## Comparing maximum shift of a host atom and outward shift of the neighbours in point defects in crystals that contain yttrium

What the table holds is the maximum shift of a host atom and outward shift of the neighbours of 8 point defects in crystals that contain yttrium, and every value comes from a SevenNet-l3i5 calculation run in SevenNet 0.13.0.

| crystal | crystal structure | defect | max. shift of a host atom (Å) | mean outward shift of neighbours (Å) |
|---|---|---|---|---|
| La3YO6 | P3m1 | La vacancy (site 1 of 3), cell of 39 atoms | 1.250 | 0.399 |
| YZn3P3 | P6_3/mmc | Y vacancy, cell of 41 atoms | 0.413 | 0.070 |
| Y2Ti2O7 | Fd-3m | Ti vacancy, cell of 43 atoms | 0.404 | 0.235 |
| YSc2N3 | P2/m | N vacancy (site 3 of 4), cell of 23 atoms | 0.147 | 0.099 |
| BaY2O4 | spinel | Ba vacancy, cell of 27 atoms | 0.067 | 0.066 |
| YCu4Au | F-43m | Y vacancy, cell of 23 atoms | 0.060 | -0.031 |
| NaYS2 | R-3m | Na vacancy, cell of 27 atoms | 0.054 | 0.054 |
| Y3Pd4 | R-3 | Pd vacancy (site 2 of 3), cell of 27 atoms | 0.037 | -0.007 |

On the whole, maximum shift of a host atom and outward shift of the neighbours go up together, in the sense that crystals whose maximum shift of a host atom is larger mostly have a larger outward shift of the neighbours. Take the Y vacancy in YZn3P3 and the Ti vacancy in Y2Ti2O7, though. The maximum shift of a host atom of the Y vacancy in YZn3P3 is larger, 0.413 Å to 0.404 Å, but its outward shift of the neighbours, at 0.070 Å, is smaller than the 0.235 Å of the Ti vacancy in Y2Ti2O7. Averaging the maximum shift of a host atom over the 3 crystals that contain oxygen gives 0.574 Å. Over the others it gives 0.142 Å. If we look down the maximum shift of a host atom column, the La vacancy in La3YO6 has the largest maximum shift of a host atom, 1.250 Å, while the Pd vacancy in Y3Pd4 has the smallest maximum shift of a host atom, 0.037 Å.